## Table: surface energy and mean nearest-neighbour distance of films with (100) faces

Entries: 13 films with (100) faces. Columns: surface energy and mean nearest-neighbour distance, as calculated with PET-OMat-S in UPET 0.3.1.

```
crystal          crystal structure    film  surface energy (J/m²)  mean nearest-neighbour distance (Å)
MnCoF4(100)                   Cmmm  10.1 Å                  0.552                                2.046
SrSi(100)                     Cmcm   9.6 Å                  0.724                                2.831
ZrSO(100)                   P4/nmm   9.0 Å                  0.774                                2.304
LaCoCuGe2(100)               I-4m2   8.3 Å                  1.099                                2.479
BaFe2P2(100)                I4/mmm   7.6 Å                  1.294                                2.411
YMnSi(100)                  P4/nmm   5.8 Å                  1.465                                2.565
TiSi(100)                     Cmmm   9.1 Å                  1.491                                2.628
Hf4CN2(100)                 I4/mmm   4.5 Å                  1.602                                2.225
VWO4(100)                     Cmmm  10.0 Å                  1.819                                1.943
Al2GaPtRu2(100)               Cmmm   6.4 Å                  1.837                                2.591
ZrCo2Si2(100)               I4/mmm   3.7 Å                  2.265                                2.317
W3Mo2(100)                    C2/m  19.5 Å                  3.398                                2.677
V3B2(100)                   P4/mbm   5.7 Å                  3.726                                2.013
```

The surface energy and the mean nearest-neighbour distance show no clear relation in this table. A similar surface energy does not ensure a similar mean nearest-neighbour distance: VWO4(100) and Al2GaPtRu2(100) have 1.819 J/m² and 1.837 J/m², yet 1.943 Å and 2.591 Å. V3B2(100) has the highest surface energy (3.726 J/m²), MnCoF4(100) the lowest (0.552 J/m²).